Computed band gaps for a set of crystals of space group C2/m

The table below lists the band gaps of 9 crystals of space group C2/m, as calculated with vdW-DF-C09 in SIESTA. These calculations start from structures relaxed with a different method, PBE+D3(BJ). The mean atomic mass listed for each crystal is fixed by its formula rather than computed.

```
crystal     mean atomic mass (u)  band gap (eV)
AlAuCl4                     61.0          1.638
NiPtO4                      53.0          0.417
GaAuCl4                     68.1          1.096
HfSnSe4                    102.2          0.299
Pt3Te2Se4                  128.5          0.000
ScAuCl4                     64.0          1.118
NbWSeS3                     75.3          0.000
Ta2PdSe4S2                  94.3          0.000
TlAuCl4                     90.5          0.000
```

An inverse relation between band gap and mean atomic mass is observed: a larger band gap mostly goes with a lower mean atomic mass. This does not hold for HfSnSe4 compared with NbWSeS3. With a larger band gap, 0.299 eV versus 0.000 eV, HfSnSe4 nonetheless has a higher mean atomic mass, 102.2 u versus 75.3 u. The mean band gap is 0.963 eV among the 4 crystals that contain chlorine and 0.143 eV among those that do not.